Crystals that contain vanadium, calculated degree of spin polarisation near the Fermi level, density of states near the Fermi level and maximum atomic spin moment

The table lists the degree of spin polarisation near the Fermi level, density of states near the Fermi level and maximum atomic spin moment of 8 crystals that contain vanadium, calculated with PBE in Quantum ESPRESSO.

| crystal | structure | degree of spin polarisation (%) | DOS within 0.2 eV of the Fermi level (states/eV per atom) | max. spin moment of an atom (μB) |
|---|---|---|---|---|
| Zr2HfVN4 | Pmm2 | 19.2 | 0.44 | 1.23 |
| Hf2VN3 | I4/mmm | 23.9 | 0.45 | 1.19 |
| NbVS4 | Cmmm | 25.9 | 0.71 | 0.83 |
| La2VNiO6 | P4/mmm | 51.6 | 0.36 | 0.91 |
| VBrN | Cmmm | 67.2 | 0.40 | 0.85 |
| Sr2VSbO6 | Pm | 72.4 | 0.17 | 0.46 |
| SrVZnO4 | I4mm | 77.3 | 0.50 | 0.51 |
| BaSrV2O6 | P-6m2 | 80.7 | 0.48 | 0.23 |

The maximum atomic spin moment ranges from 0.23 μB for BaSrV2O6 to 1.23 μB for Zr2HfVN4. A larger maximum atomic spin moment tends to accompany a lower degree of spin polarisation near the Fermi level, though not in every case. La2VNiO6 departs from this tendency: its maximum atomic spin moment is larger than that of NbVS4 (0.91 μB against 0.83 μB), yet its degree of spin polarisation near the Fermi level is higher (51.6 % against 25.9 %). The mean maximum atomic spin moment is 0.40 μB for the 3 crystals that contain strontium and 1.00 μB for the rest.